**Maximum gap near the Fermi level, change in volume per atom and distance to the site's neighbours of point defects in crystals that contain sulfur**

This report covers 12 point defects in crystals that contain sulfur. Their maximum gap near the Fermi level, change in volume per atom and distance to the site's neighbours were obtained from PBE calculations carried out with VASP.

| crystal | crystal structure | defect | max. gap near the Fermi level (eV) | change in volume (%) | mean distance to neighbours (Å) |
|---|---|---|---|---|---|
| Mg2SeS | F-43m | N-doped, cell of 32 atoms | 2.501 | -3.19 | 2.0676 |
| ZnS | zinc blende | 25% N | 1.578 | -12.12 | 1.9811 |
| Zn2SeS | P-4m2 | 6.25% Al, +0.5% biaxial strain in the (001) plane | 1.422 | 1.17 | 2.3800 |
| SnS2 | Fd-3m | In-doped, cell of 24 atoms | 1.100 | 0.44 | 2.6557 |
| CdZnS2 | P-4m2 | 25% In | 0.970 | 2.49 | 2.6166 |
| ZnHgS2 | Cm | Al-doped, cell of 36 atoms | 0.647 | -0.26 | 2.3400 |
| LiGaS2 | R3m | 7.14% Br | 0.587 | 5.04 | 2.7778 |
| In2CdS4 | spinel | P-doped, cell of 28 atoms | 0.548 | 0.39 | 2.6215 |
| ZnCd2SeS2 | Imm2 | 25% In | 0.527 | 3.16 | 2.6332 |
| Cd4Se3S | P-43m | P-doped, cell of 32 atoms | 0.524 | -0.06 | 2.5255 |
| Sn2SeS3 | Imm2 | N-doped, cell of 24 atoms | 0.291 | -1.70 | 2.2133 |
| SnPbSeS | R3m | 14.3% N | 0.265 | -1.56 | 2.8372 |

If you compare two crystals from the table, the one with the larger change in volume per atom usually also has the larger distance to the site's neighbours. Compare Zn2SeS with 6.25% Al with SnPbSeS with 14.3% N. Although Zn2SeS with 6.25% Al has a larger change in volume per atom (1.17 % versus -1.56 %), its distance to the site's neighbours is smaller (2.3800 Å versus 2.8372 Å). In the change in volume per atom column the two ends are LiGaS2 with 7.14% Br and ZnS with 25% N: LiGaS2 with 7.14% Br has the largest change in volume per atom with 5.04 %, and ZnS with 25% N the smallest change in volume per atom with -12.12 %.